### Computed formation energy, lattice parameter a and density of crystals of space group Imm2 that contain tellurium

Here are 6 crystals of space group Imm2 that contain tellurium with their formation energy, lattice parameter a and density, calculated with PBEsol using Quantum ESPRESSO.

<table>
<tr><th>crystal</th><th>formation energy (eV/atom)</th><th>a (Å)</th><th>density (g/cm³)</th></tr>
<tr><td>Sc2GeTe3Se</td><td>-0.892</td><td>5.709</td><td>5.5</td></tr>
<tr><td>Sc2GeTe2Se2</td><td>-0.979</td><td>5.602</td><td>5.4</td></tr>
<tr><td>ZnCd2Hg2Te5</td><td>-0.261</td><td>4.544</td><td>6.7</td></tr>
<tr><td>Cd2Hg3Te3Se2</td><td>-0.257</td><td>4.511</td><td>7.1</td></tr>
<tr><td>MgZn2Cd2Te5</td><td>-0.455</td><td>4.448</td><td>5.4</td></tr>
<tr><td>MnPtTe2</td><td>-0.091</td><td>4.110</td><td>9.9</td></tr>
</table>

On the whole, the density rises with the formation energy in this table. Against this, MgZn2Cd2Te5 has a higher formation energy than Sc2GeTe3Se (-0.455 eV/atom against -0.892 eV/atom), while its density is lower: 5.4 g/cm³ against 5.5 g/cm³. A mean formation energy of -0.709 eV/atom holds for the 3 crystals that contain selenium, compared with -0.269 eV/atom for the others.